# Calculated density of states near the Fermi level and work function for films that contain silicon

The table lists density of states near the Fermi level and work function for 11 films that contain silicon. All values were calculated with PBE in VASP. Structures come from an earlier relaxation with PBEsol.

| crystal | crystal structure | film | DOS within 0.2 eV of the Fermi level (states/eV per atom) | work function (eV) |
|---|---|---|---|---|
| ZrSi(001) | Cmcm | 13.1 Å | 0.3 | 3.5 |
| TiVSi4(110) | F222 | 4.0 Å | 0.7 | 4.0 |
| HfCo2Si2(100) | I4/mmm | 5.5 Å | 1.0 | 4.5 |
| CoNiSi2(110) | P4/mmm | 5.9 Å | 0.5 | 4.8 |
| ZrSiGe(001) | C2/c | 11.3 Å | 0.5 | 3.5 |
| ScSi(001) | Cmcm | 9.1 Å | 0.5 | 3.8 |
| HfCo2Si(110) | P4/mmm | 3.9 Å | 1.2 | 4.2 |
| TaSiC2(10-10) | P6_3mc | 13.9 Å | 0.2 | 4.7 |
| WMoSi4(010) | Cmmm | 11.7 Å | 0.4 | 4.5 |
| TiTaCo2Si2(100) | Pmn2_1 | 7.3 Å | 1.1 | 4.5 |
| Si4GeC(010) | Imm2 | 7.2 Å | 0.2 | 4.8 |

Here the work function varies without a clear connection to the density of states near the Fermi level.